Calculations with r2SCAN in GPAW gave the ionisation energy and minimum direct gap of 9 films that contain cadmium, which are listed here. Prior to these calculations, the structures were relaxed with PBE.

```
crystal             crystal structure                     film  ionisation energy (eV)  minimum direct gap (eV)
MgCdTe2(11-20)                   P3m1                    4.6 Å                     6.1                    2.983
HfCdO3(001)                      C2/m                   14.1 Å                     6.4                    3.099
Cd2AsCl(11-20)                   P3m1                    4.5 Å                     5.7                    2.371
Cd2Si2BiAs3(11-20)                  –   8 Å, Bi at the surface                     4.6                    0.567
BaCd2TeC(11-20)                  P3m1                    4.4 Å                     3.4                    0.912
CdGe2Te3(11-20)                     –  13 Å, Cd at the surface                     4.8                    1.067
Li4CdP2(11-20)                   R-3m                   10.9 Å                     4.4                    1.179
CdSe2(001)                       Pa-3                   13.5 Å                     5.2                    1.285
CdTe(110)                 zinc blende                   11.7 Å                     5.5                    1.667
```

The largest minimum direct gap in the table belongs to HfCdO3(001), at 3.099 eV. The smallest minimum direct gap belongs to Cd2Si2BiAs3(11-20), at 0.567 eV. Where the minimum direct gap is larger, the ionisation energy is usually higher as well. BaCd2TeC(11-20) and Cd2Si2BiAs3(11-20) run against this tendency: BaCd2TeC(11-20) has the larger minimum direct gap (0.912 eV against 0.567 eV), yet its ionisation energy is lower (3.4 eV against 4.6 eV).